A comparison of density and formation energy across crystals of space group R-3m that contain gold

This table summarises the density and formation energy of 14 crystals of space group R-3m that contain gold. The values are not measured but were calculated with PBE in GPAW.

```
crystal	density (g/cm³)	formation energy (eV/atom)
BaAu4S6	5.0	-0.30
MgAu4S6	5.7	-0.19
K3Au3Sb2	6.2	-0.48
BeAu4S6	6.3	-0.05
K2NaAu3Sb2	6.4	-0.40
Li4InAuSn2	6.5	-0.38
Na3Au3Sb2	7.2	-0.38
LiAu	10.4	-0.41
AlAu	10.6	-0.30
La2AlAgAu4	10.9	-0.63
La2InAgAu4	11.3	-0.65
La2AgAu4Pb	11.9	-0.63
Cu3Au3Sn2	12.2	0.02
AgAu	14.1	-0.05
```

At the extremes of the table are Cu3Au3Sn2, whose formation energy of 0.02 eV/atom is the highest formation energy listed, and La2InAgAu4, whose formation energy of −0.65 eV/atom is the lowest formation energy. In these data, knowledge of the density gives little indication of the formation energy. Although the density of K3Au3Sb2 (6.2 g/cm³) is close to that of BeAu4S6 (6.3 g/cm³), their formation energy differs markedly: −0.48 eV/atom against −0.05 eV/atom.

Calculations such as these do not indicate whether all of the crystals can be made. Certain of them exist solely on paper.